Elastic constant C12 and formation energy of crystals that contain fluorine

This table gives elastic constant C12 and formation energy for 12 crystals that contain fluorine. The values are not measured. They were calculated with PBE, using VASP.

| crystal | C12 (GPa) | formation energy (eV/atom) |
|---|---|---|
| NaTiTlF6 (F-43m) | 20 | -2.992 |
| NaCuF2 (P4/mmm) | 55 | -1.742 |
| GaH2F (P4/mmm) | 14 | -0.666 |
| KNaTiF6 (F-43m) | 16 | -3.238 |
| BaPbF4 (R-3m) | 46 | -3.125 |
| KNiF3 (cubic perovskite) | 47 | -2.217 |
| Rb2SiF6 (Fm-3m) | 13 | -3.145 |
| SrCdF4 (P4/mmm) | 67 | -3.039 |
| Na2ClF (P4/mmm) | 20 | -2.157 |
| Cs2IF (P4/mbm) | 6 | -2.081 |
| BaZnSbF (P4/nmm) | 28 | -1.812 |
| CdPbF4 (P4/mmm) | 68 | -2.271 |

Of all crystals in the table, CdPbF4 has the highest elastic constant C12 and Cs2IF the lowest. In this table, the elastic constant C12 and the formation energy show no clear relation.

Whether each of these crystals can be made is not something this kind of calculation can tell. Some of them exist only on paper.